For 9 crystals of space group R3m, the mean nearest-neighbour distance and density below were calculated with CHGNet 0.3.0 in the chgnet package. The mean atomic mass is not a calculated result but follows from the formula. These results do not establish that each crystal can be made, and some of them exist only on paper.

| crystal | mean atomic mass (u) | mean nearest-neighbour distance (Å) | density (g/cm³) |
|---|---|---|---|
| Li2Zn2AsP | 41.8 | 2.50 | 4.1 |
| Al3Ga4As6P | 60.0 | 2.46 | 4.3 |
| Ga2AsP | 61.3 | 2.39 | 4.6 |
| Li4ZnIn2Co | 47.7 | 2.64 | 5.0 |
| Zn2TeSe | 84.3 | 2.54 | 5.3 |
| ZnHgS2 | 82.5 | 2.42 | 5.8 |
| Zr2Nb3C2N3 | 52.7 | 2.23 | 7.5 |
| BiFeO3 | 62.6 | 2.01 | 7.8 |
| HfTiCN | 63.1 | 2.20 | 9.5 |

Li4ZnIn2Co has the largest mean nearest-neighbour distance in the table (2.64 Å), and BiFeO3 has the smallest (2.01 Å). As a rule, a larger mean nearest-neighbour distance goes with a lower density in this table. Compare Li4ZnIn2Co and Li2Zn2AsP: the mean nearest-neighbour distance is 2.64 Å against 2.50 Å, the density 5.0 g/cm³ against 4.1 g/cm³, so Li4ZnIn2Co combines a larger mean nearest-neighbour distance with a density that is higher. Zn2TeSe and Al3Ga4As6P also deviate. The mean nearest-neighbour distance of Zn2TeSe is larger (2.54 Å against 2.46 Å), but its density, 5.3 g/cm³, is higher than the 4.3 g/cm³ of Al3Ga4As6P.